## The surface energy and mean nearest-neighbour distance of films that contain phosphorus

The following table summarises calculated surface energy and mean nearest-neighbour distance for 9 films that contain phosphorus, obtained with MACE-MPA-0 in MACE.

```
crystal         crystal structure    film  surface energy (J/m²)  mean nearest-neighbour distance (Å)
GaP(110)              zinc blende   3.8 Å                   0.67                               2.3113
CrP(001)                     Pnma  11.9 Å                   1.98                               2.3146
Al4AsP3(11-20)                R3m   9.8 Å                   0.79                               2.3509
Al4As3P(010)                   Cm  10.0 Å                   0.68                               2.3956
ThAgPO(100)                P4/nmm   7.9 Å                   1.28                               2.3960
WP(100)                      Pnma  11.4 Å                   2.32                               2.4715
TaNbAsP(010)                 Imm2   3.4 Å                   1.76                               2.4799
InP(10-10)               wurtzite  14.5 Å                   0.52                               2.5527
Lu2BiP(11-20)                R-3m   6.0 Å                   1.03                               2.8127
```

No clear relation between the mean nearest-neighbour distance and the surface energy is apparent in this table. Of the crystals listed, Lu2BiP(11-20) has the largest mean nearest-neighbour distance (2.8127 Å), while the smallest mean nearest-neighbour distance belongs to GaP(110) (2.3113 Å).